The mean nearest-neighbour distance, surface energy and work function of films that contain silicon

The table below lists the mean nearest-neighbour distance, surface energy and work function of 15 films that contain silicon, calculated with PBEsol in GPAW.

```
crystal           crystal structure    film  mean nearest-neighbour distance (Å)  surface energy (J/m²)  work function (eV)
Rh3Si2(0001)                  P-3m1  15.1 Å                                 2.40                   1.90                4.75
SrSi2(100)                 I4_1/amd   8.8 Å                                 2.59                   0.89                3.17
ZrCo2Si2(100)                I4/mmm   9.3 Å                                 2.33                   2.89                4.60
HfTa2Si4Ge2(001)               C222  20.1 Å                                 2.60                   2.70                4.32
WMoSi4(110)                  P4/mmm   6.8 Å                                 2.54                   2.47                4.33
TiPdSi2(010)                 Pmc2_1   9.5 Å                                 2.42                   1.54                4.71
NiSi2(0001)               CdI2 type  15.9 Å                                 2.37                   1.75                5.41
MoSiGe(110)                    I4mm   6.9 Å                                 2.57                   2.16                4.29
WSiGe(010)                     Pmmn  16.0 Å                                 2.61                   2.26                4.52
CoSi(001)                     P2_13   8.8 Å                                 2.29                   2.24                4.60
TaMoSi2Ge2(100)                C2/m  16.3 Å                                 2.63                   1.94                4.24
PtIrSi2(100)                 Pmn2_1   3.5 Å                                 2.37                   1.70                4.72
Si2Sn(110)                   I4/mmm   4.7 Å                                 2.61                   0.56                4.27
VW2Si6(010)                    Immm  15.6 Å                                 2.54                   2.70                4.40
NbSiAs(100)                  P4/nmm   7.0 Å                                 2.56                   2.12                4.54
```

In general, a larger work function goes with a smaller mean nearest-neighbour distance, although the trend is not strict. The trend does not hold for Rh3Si2(0001) and CoSi(001). Although the work function of Rh3Si2(0001) is larger, at 4.75 eV compared with 4.60 eV, its mean nearest-neighbour distance is larger: 2.40 Å against 2.29 Å.

A further exception is WSiGe(010) against MoSiGe(110): its work function is larger (4.52 eV against 4.29 eV), yet its mean nearest-neighbour distance is larger (2.61 Å against 2.57 Å). The work function ranges from 3.17 eV for SrSi2(100) to 5.41 eV for NiSi2(0001).